## Calculated volume per atom, maximum atomic spin moment and formation energy for crystals that contain fluorine

Below you'll find 15 crystals that contain fluorine with their volume per atom, maximum atomic spin moment and formation energy. These are calculated values. The method was PBE+U, run in VASP. The mean atomic mass is not a result of the calculations. It follows from the formula.

| crystal | structure | volume per atom (Å³) | max. spin moment of an atom (μB) | mean atomic mass (u) | formation energy (eV/atom) |
|---|---|---|---|---|---|
| Cs3MnF6 | P-1 | 22.0 | 3.8 | 56.8 | -2.97 |
| CrAg4F7 | F-43m | 18.8 | 2.9 | 51.4 | -1.80 |
| MnIn3F6 | P4/mnc | 17.4 | 4.6 | 51.3 | -2.31 |
| KVOF3 | C2/m | 15.9 | 1.1 | 27.2 | -3.00 |
| K4ZnFe3F12 | Amm2 | 14.6 | 3.8 | 30.9 | -2.81 |
| Cr4Co3O6F6 | I-43m | 14.4 | 3.1 | 31.3 | -1.92 |
| Mn2FeF10 | Pc | 13.9 | 4.4 | 27.4 | -2.57 |
| LiVHgF6 | P-31c | 13.4 | 1.9 | 41.4 | -2.73 |
| Na2MnCoF7 | Imma | 13.4 | 3.9 | 26.6 | -2.76 |
| Li3Mn2F7 | C2/c | 11.7 | 4.7 | 22.0 | -3.04 |
| LiCr2F7 | C2/c | 11.7 | 2.9 | 24.4 | -3.08 |
| LiVCuF6 | P321 | 11.2 | 1.8 | 26.2 | -2.75 |
| NaLi2NiF6 | P2_1/c | 11.2 | 2.3 | 21.0 | -2.66 |
| V9FeO15F5 | Amm2 | 11.0 | 4.3 | 28.3 | -2.57 |
| Li8NiO5F | P6_3 | 9.6 | 2.0 | 14.2 | -2.06 |

The volume per atom ranges from 9.6 Å³ for Li8NiO5F to 22.0 Å³ for Cs3MnF6. Crystals with a larger volume per atom mostly have a higher mean atomic mass as well. It is a tendency, not a strict rule. Compare KVOF3 with LiVHgF6. KVOF3 has the larger volume per atom of the two, 15.9 Å³ against 13.4 Å³. Its mean atomic mass is still lower, 27.2 u against 41.4 u. Likewise, Li3Mn2F7 and V9FeO15F5 do not follow it. For volume per atom, Li3Mn2F7 comes out at 11.7 Å³ and V9FeO15F5 at 11.0 Å³, so Li3Mn2F7 has the larger volume per atom. For mean atomic mass, Li3Mn2F7 gives 22.0 u and V9FeO15F5 gives 28.3 u, so the mean atomic mass of Li3Mn2F7 is lower. Split the table by whether the crystals contain lithium. The 6 that do average 11.5 Å³ in volume per atom, the others 15.7 Å³.